## A table of crystals that contain nitrogen with their longitudinal speed of sound and volume per atom

For 14 crystals that contain nitrogen, the longitudinal speed of sound and volume per atom given below were calculated with PET-OMat-S+D3(BJ) using UPET. Not all of these crystals have been made, and calculations like these cannot show whether they can be.

```
crystal      structure  longitudinal speed of sound (km/s)  volume per atom (Å³)
ScAl5N6           C2/m                               11.15                 8.743
Y3Al3InSbN8         Pm                                5.73                13.853
TaNb2N3             Cm                                7.84                10.826
YSc2InN4          P2/m                                7.64                12.390
Y2InN3           P-3m1                                6.57                13.791
MgInSiN3            Cc                                7.51                12.075
LaLu3N4          Pm-3m                                5.61                14.484
InN           wurtzite                                5.48                15.750
Zr3Ge3N8          Imm2                                6.86                12.194
ScAlInN3            Cm                                7.03                13.278
AlGa3In2N6        P31m                                6.75                12.614
Al2Ga9InN12       P31m                                7.46                11.625
GaAlN2            P3m1                                8.56                10.953
Mg3SiSn2N6        P31m                                6.94                12.811
```

Comparing any two crystals, the one with the higher longitudinal speed of sound usually has the smaller volume per atom. For YSc2InN4 and Al2Ga9InN12, the longitudinal speed of sound is 7.64 km/s and 7.46 km/s, and the volume per atom is 12.390 Å³ and 11.625 Å³. Here the crystal with the higher longitudinal speed of sound has the larger volume per atom, against the tendency. A mean volume per atom of 13.172 Å³ holds for the 8 crystals that contain indium, against 11.668 Å³ for the rest. Among these crystals, ScAl5N6 has the smallest volume per atom, 8.743 Å³, while that of InN is largest, 15.750 Å³.